The defect formation energy and maximum atomic spin moment of 15 aluminium vacancies were determined by PBE calculations in GPAW and are presented below.

| crystal | crystal structure | defect | defect formation energy (eV) | max. spin moment of an atom (μB) |
|---|---|---|---|---|
| Al2CS | R3m | Al vacancy (3-fold site), −2% biaxial strain in the (0001) plane, cell of 27 atoms | 5.876 | 0.10 |
| Al3CoNi2 | Cmmm | Al vacancy (next to 2 Co and 6 Ni), cell of 23 atoms | 2.601 | 0.00 |
| AlFe | CsCl type | Al vacancy, cell of 31 atoms | 1.710 | 1.74 |
| Li2AlGaTe4 | I-4 | Al vacancy, cell of 31 atoms | 3.119 | 0.19 |
| MgAl2O4 | spinel | Al vacancy, cell of 27 atoms | 11.658 | 0.27 |
| AlIn3SbP3 | Amm2 | Al vacancy, cell of 31 atoms | 3.282 | 0.06 |
| Al5Co4Ni | P4/m | Al vacancy (8-fold site), cell of 29 atoms | 2.982 | 0.03 |
| AlIn3O6 | R3 | Al vacancy, cell of 39 atoms | 11.946 | 0.21 |
| AlH3 | Fd-3m | Al vacancy, cell of 63 atoms | 7.427 | 0.03 |
| AlInO3 | P6_3/mmc | Al vacancy, cell of 29 atoms | 11.360 | 0.34 |
| AlN | wurtzite | Al vacancy, −1.5% biaxial strain in the (0001) plane, cell of 35 atoms | 6.492 | 0.22 |
| AlFe2B2 | Cmmm | Al vacancy, cell of 24 atoms | 2.284 | 1.28 |
| Al2CoRh | P4/mmm | Al vacancy, cell of 31 atoms | 2.764 | 0.00 |
| ScAlN2 | P-4m2 | Al vacancy, cell of 31 atoms | 8.424 | 0.20 |
| AlF3 | R-3c | Al vacancy, cell of 31 atoms | 17.531 | 0.32 |

No consistent trend connects the defect formation energy with the maximum atomic spin moment in the present data.